This table covers 14 point defects in crystals that contain zirconium. For each, the defect formation energy and maximum shift of a host atom were computed with PET-OMat-S. UPET was used.

\begin{tabular}{lrrrr}
\hline
crystal & crystal structure & defect & defect formation energy (eV) & max. shift of a host atom (Å) \\
\hline
Zr2Ta5C7 & C2/m & Zr-on-Ta antisite (site 3 of 3), cell of 28 atoms & -0.61 & 0.049 \\
Zr2NiPtSn2 & R3m & Ni interstitial, cell of 25 atoms & 0.52 & 0.069 \\
ZrHfCO & R3m & C vacancy, cell of 27 atoms & 2.96 & 0.070 \\
ZrSi & Pnma & Si vacancy, cell of 31 atoms & 0.57 & 0.071 \\
ZrHf2CN2 & Imm2 & C vacancy, cell of 29 atoms & 2.06 & 0.093 \\
ZrZn2 & cubic Laves & H interstitial, cell of 25 atoms & -0.06 & 0.105 \\
Zr3TiN2 & Amm2 & Zr vacancy (site 1 of 2), cell of 23 atoms & 3.28 & 0.178 \\
Zr2AlC & P6\_3/mmc & Al-on-Zr antisite, cell of 32 atoms & 2.00 & 0.180 \\
ZrHfGeSnO8 & I-4 & Li interstitial, cell of 25 atoms & 0.19 & 0.284 \\
Zr2SeC & R-3m & N interstitial, cell of 29 atoms & 0.76 & 0.605 \\
Rb2Zr3OF12 & R-3m & Rb interstitial, cell of 37 atoms & -0.44 & 0.837 \\
ZrHfSe4 & R-3m & Zr vacancy, cell of 23 atoms & 1.71 & 1.495 \\
ZrSi2N4 & Pm & Si interstitial, cell of 29 atoms & 0.22 & 1.654 \\
BaZrS3 & Pnma & Zr vacancy, cell of 39 atoms & 6.68 & 1.865 \\
\hline
\end{tabular}

A clear link between maximum shift of a host atom and defect formation energy is not seen here. Only neutral defects are treated here. Their energies assume that atoms are exchanged with the pure elements.